**Calculated lattice parameter a and density of crystals of the Cu3Au type**

Using the unnamed code with PBEsol, we computed lattice parameter a and density for 16 crystals of the Cu3Au type. The values follow.

```
crystal	a (Å)	density (g/cm³)
ThBi3	4.891	12.2
ThTl3	4.744	13.1
Zr3Al	4.329	6.2
NdGa3	4.257	7.6
LuPt3	4.025	19.4
LuPd3	4.018	12.7
Nb3Ni	3.988	8.8
Pd3Sn	3.974	11.6
RuW3	3.935	17.8
Li3Si	3.911	1.4
Li3Cu	3.891	2.4
MnPt3	3.873	18.3
VPt3	3.870	18.2
FeIr3	3.746	20.0
CuRu3	3.735	11.7
Zn3Ni	3.677	8.5
```

No clear link between the density and the lattice parameter a appears here. For the 3 entries that contain platinum, the mean density comes to 18.6 g/cm³, compared with 10.3 g/cm³ for the rest. Of all entries, FeIr3 has the highest density, at 20.0 g/cm³, and Li3Si the lowest, at 1.4 g/cm³.